## Table of density of states near the Fermi level, work function and mean nearest-neighbour distance for films with (11-20) faces

The table lists density of states near the Fermi level, work function and mean nearest-neighbour distance for 6 films with (11-20) faces. All values were calculated at the PBEsol level with VASP.

```
crystal	crystal structure	film	DOS within 0.2 eV of the Fermi level (states/eV per atom)	work function (eV)	mean nearest-neighbour distance (Å)
ZnCuO2(11-20)	P3m1	4.8 Å	0.92	5.55	1.86
CuIr(11-20)	R-3m	6.7 Å	1.37	4.81	2.54
NiSnSb2(11-20)	R3m	8.4 Å	0.60	4.22	2.55
SrAl2Si2(11-20)	P-3m1	6.3 Å	0.27	3.85	2.61
RuMo(11-20)	WC type	12.3 Å	0.90	4.27	2.61
TaInSe2(11-20)	P-6m2	6.8 Å	0.44	4.34	2.62
```

The density of states near the Fermi level tends to follow the work function. Higher values of one mostly come with higher values of the other. The tendency does not hold for ZnCuO2(11-20) compared with CuIr(11-20). ZnCuO2(11-20) has the larger work function, 5.55 eV against 4.81 eV. Its density of states near the Fermi level of 0.92 states/eV per atom is still lower than the 1.37 states/eV per atom of CuIr(11-20). Of all entries, ZnCuO2(11-20) has the largest work function, 5.55 eV. SrAl2Si2(11-20) has the smallest one, 3.85 eV.